The table lists Fermi velocity and density of states near the Fermi level for 8 crystals of space group R3m. All values are calculated with optB88-vdW in SIESTA. Geometries come from a relaxation with PBE+D3(BJ).

| crystal | mean Fermi velocity (×10⁵ m/s) | DOS within 0.2 eV of the Fermi level (states/eV per atom) |
|---|---|---|
| HgSiSb2 | 9.438 | 0.243 |
| PdPtAsI | 5.663 | 0.427 |
| SiPbSb2 | 5.396 | 0.295 |
| Ni2TeSe | 4.499 | 0.717 |
| GaAuSeS | 3.797 | 0.725 |
| MgSiSb2 | 3.607 | 0.320 |
| TaTe2 | 2.694 | 0.874 |
| NaGaSeS | 2.208 | 1.062 |

HgSiSb2 has the highest Fermi velocity (9.438 ×10⁵ m/s), and NaGaSeS has the lowest Fermi velocity (2.208 ×10⁵ m/s). Mostly, a crystal with a higher Fermi velocity has a lower density of states near the Fermi level. An exception is Ni2TeSe: its Fermi velocity is higher than that of MgSiSb2 (4.499 ×10⁵ m/s against 3.607 ×10⁵ m/s), yet its density of states near the Fermi level is higher (0.717 states/eV per atom against 0.320 states/eV per atom). The 3 crystals that contain silicon have a mean Fermi velocity of 6.147 ×10⁵ m/s, the others 3.772 ×10⁵ m/s.